### Results for films with (110) faces: mean nearest-neighbour distance and ionisation energy

Below are calculated values of mean nearest-neighbour distance and ionisation energy for 13 films with (110) faces. All calculations used r2SCAN in VASP.

```
crystal        crystal structure                     film  mean nearest-neighbour distance (Å)  ionisation energy (eV)
SiO2(110)                  I-42d                    7.1 Å                                1.573                     8.3
MgO(110)               rock salt                   14.9 Å                                2.055                     4.8
ZnSiP2(110)                I-42d                    9.5 Å                                2.245                     5.8
AgGaS2(110)                I-42d                    4.1 Å                                2.267                     6.5
Li2S(110)           antifluorite                    8.1 Å                                2.394                     5.6
AlAs(110)                      –  12 Å, As at the surface                                2.437                     5.6
HgSe(110)            zinc blende                   17.4 Å                                2.611                     5.5
Cs2PtBr6(110)              Fm-3m                   15.6 Å                                2.771                     6.6
HgCdTe2(110)              Pmc2_1                   11.9 Å                                2.792                     5.3
InSb(110)            zinc blende                   11.7 Å                                2.827                     4.7
PbSe(110)              rock salt                    8.8 Å                                2.858                     4.8
CsTlICl(110)                P4mm                   10.3 Å                                3.184                     5.2
CsNa2Bi(110)             Heusler                    5.7 Å                                3.292                     2.1
```

Of all entries, SiO2(110) has the highest ionisation energy (8.3 eV). The lowest belongs to CsNa2Bi(110) (2.1 eV). Crystals with a larger mean nearest-neighbour distance mostly have a lower ionisation energy. Cs2PtBr6(110) departs from the tendency relative to MgO(110): a larger mean nearest-neighbour distance (2.771 Å against 2.055 Å) with a higher ionisation energy (6.6 eV against 4.8 eV).